Calculations with PBEsol in SIESTA provided the density of states near the Fermi level and substitution energy of 7 point defects in crystals that contain indium, which are summarized in the table below.

| crystal | crystal structure | defect | DOS within 0.4 eV of the Fermi level (states/eV per atom) | substitution energy (eV) |
|---|---|---|---|---|
| LaInAu | P-62m | Cu-doped, cell of 27 atoms | 0.564 | 1.01 |
| GaInTe2 | R-3m | Ni-doped, cell of 28 atoms | 0.318 | 0.95 |
| InAg5 | Pmm2 | Sn-doped, cell of 24 atoms | 0.263 | 0.16 |
| InHg | R-3m | Sn-doped, +2.4% biaxial strain in the (0001) plane, cell of 32 atoms | 0.414 | 0.09 |
| In2Ni | I4/mcm | Au-doped, cell of 24 atoms | 0.484 | -0.01 |
| InAuTe2 | R3m | Ag-doped, cell of 28 atoms | 0.219 | -0.28 |
| InN | rock salt | Hf-doped, cell of 32 atoms | 0.057 | -4.06 |

Among these crystals, Cu-doped LaInAu has the highest density of states near the Fermi level (0.564 states/eV per atom), while Hf-doped InN has the lowest (0.057 states/eV per atom). The density of states near the Fermi level and the substitution energy tend to rise together: a higher density of states near the Fermi level usually comes with a higher substitution energy. Not every pair follows the rule. For Au-doped In2Ni the density of states near the Fermi level is 0.484 states/eV per atom and for Ni-doped GaInTe2 it is 0.318 states/eV per atom, yet the substitution energy of Au-doped In2Ni (-0.01 eV) is lower than that of Ni-doped GaInTe2 (0.95 eV).

The defect energies are for neutral defects, with atoms exchanged with the pure elements.